## The distance to the site's neighbours, change in volume per atom and gap between filled and empty levels of point defects in crystals that contain oxygen

Here we compare 17 point defects in crystals that contain oxygen by their distance to the site's neighbours, change in volume per atom and gap between filled and empty levels. The values are not measured but calculated, with r2SCAN+rVV10 in the unnamed code.

\begin{tabular}{lrrrrr}
\hline
crystal & crystal structure & defect & mean distance to neighbours (Å) & change in volume (\%) & gap between filled and empty levels (eV) \\
\hline
MoO3 & Pnma & 8.33\% Ge & 2.15 & 4.336 & 0.0 \\
MgZnO2 & R3m & 14.3\% Al & 1.79 & 0.101 & 0.0 \\
TiNiO3 & R-3 & Al-doped, cell of 40 atoms & 1.94 & -0.729 & 0.0 \\
LuYGa2O6 & Imm2 & 16.7\% Cl & 2.60 & 22.632 & 0.0 \\
SnPb3O6 & R-3 & As-doped, cell of 40 atoms & 1.88 & -1.669 & 0.0 \\
InAgO2 & R-3m & Sn-doped, cell of 28 atoms & 2.09 & 0.714 & 0.0 \\
GeNi2O4 & spinel & P-doped, cell of 56 atoms & 2.13 & 2.179 & 0.0 \\
KSbO3 & R-3 & Pb-doped, cell of 40 atoms & 2.71 & 1.563 & 0.0 \\
Sc2O3 & C2/m & Pb-doped, cell of 30 atoms & 2.31 & 3.078 & 0.0 \\
LiNbO3 & R3c & 25\% Si & 1.80 & -0.092 & 0.1 \\
AlBO3 & R-3c & Si-doped, cell of 40 atoms & 1.99 & 1.418 & 0.9 \\
NbVO5 & Cm & Hf-doped, cell of 28 atoms & 2.05 & 1.520 & 1.0 \\
CuSiO3 & Pmma & 12.5\% Sn & 1.94 & 1.524 & 1.2 \\
Ta2O5 & Pmmn & 25\% Sb & 1.97 & -0.544 & 2.1 \\
YCuO2 & R-3m & Co-doped, cell of 28 atoms & 1.80 & 0.123 & 2.3 \\
Sr3V2O8 & R-3m & Nb-doped, cell of 26 atoms & 1.83 & 2.872 & 4.1 \\
MgAl2O4 & Cmcm & 2.5\% S & 2.19 & 2.744 & 5.5 \\
\hline
\end{tabular}

Crystals with a larger distance to the site's neighbours mostly have a larger change in volume per atom as well. Not every pair fits, however. For Sn-doped InAgO2 and Nb-doped Sr3V2O8 the distance to the site's neighbours is 2.09 Å and 1.83 Å, and the change in volume per atom is 0.714 % and 2.872 %, so the larger distance to the site's neighbours here goes with the smaller change in volume per atom.